**On the change in volume per atom and distance to the site's neighbours of point defects in crystals that contain nitrogen**

Here I collect 10 point defects in crystals that contain nitrogen together with their change in volume per atom and distance to the site's neighbours. All values come from my own r2SCAN calculations in VASP.

```
crystal	crystal structure	defect	change in volume (%)	mean distance to neighbours (Å)
TiNb3N4	Imm2	25% C	1.764	2.206
MoN	P6_3/mmc	Fe-doped, cell of 32 atoms	-0.465	2.167
AlGa3In2N6	P3m1	O-doped, cell of 36 atoms	0.731	2.058
SiGe5N8	Pm	20% Sb	3.485	2.068
Nb2VN3	P-6m2	25% Ta	0.001	2.207
In2PN	R3m	C-doped, cell of 28 atoms	-0.113	2.235
Zr2SN2	P6_3/mmc	25% As	1.692	3.160
AlGaIn2N4	I-4	Ge-doped, cell of 32 atoms	0.489	1.895
Nb3V2CN4	Amm2	25% B	4.244	2.356
Hf2CN4	P-3m1	Sn-doped, cell of 28 atoms	0.777	2.087
```

In this set, the distance to the site's neighbours and the change in volume per atom appear to vary independently of each other.